### Point defects in crystals that contain nitrogen: change in volume per atom and distance to the site's neighbours

The table below holds change in volume per atom and distance to the site's neighbours for 8 point defects in crystals that contain nitrogen. All values were calculated with PET-OMat-S using UPET 0.3.1.

```
crystal,crystal structure,defect,change in volume (%),mean distance to neighbours (Å)
ScAl5N6,R32,16.7% C,2.6,2.072
InN,rock salt,6.25% V,-1.5,2.213
Zr7HfN8,I4/mmm,7.14% Sn,1.8,2.404
AlB3N4,P-4m2,8.33% Hg,9.0,2.027
AlN,wurtzite,6.25% O,-0.4,1.970
YSc4N5,Immm,"Pb-doped, cell of 30 atoms",2.2,2.452
AlGa3PN3,P3m1,16.7% Si,-0.9,1.995
BN,wurtzite,"Zn-doped, cell of 48 atoms",3.7,1.861
```

The table gives no clear link between change in volume per atom and distance to the site's neighbours. The largest change in volume per atom belongs to AlB3N4 with 8.33% Hg (9.0 %) and the smallest to InN with 6.25% V (-1.5 %).